The table lists 8 crystals of space group R3m with their volume per atom, bulk modulus and transverse speed of sound. We calculated these values with PBEsol, using VASP 6.6.1.

```
crystal    volume per atom (Å³)  bulk modulus (GPa)  transverse speed of sound (km/s)
MgSe                     26.145                48.0                             2.123
Al4As2PN                 18.921                87.5                             3.051
Cd4HgSe4S                27.684                53.5                             1.584
Al2NiCu                  13.079               124.7                             3.117
InNO3                    16.159                16.6                             1.141
Be3CdSe3S                18.768                74.0                             2.811
In2SbP                   29.859                51.4                             2.114
YScN2                    16.009               130.7                             2.817
```

We observe a positive trend between the transverse speed of sound and the bulk modulus. Exceptions may occur. MgSe and Cd4HgSe4S run against this trend. MgSe has the higher transverse speed of sound (2.123 km/s against 1.584 km/s). Yet its bulk modulus is lower (48.0 GPa against 53.5 GPa). The bulk modulus reaches its maximum of 130.7 GPa for YScN2. Its minimum, 16.6 GPa, belongs to InNO3.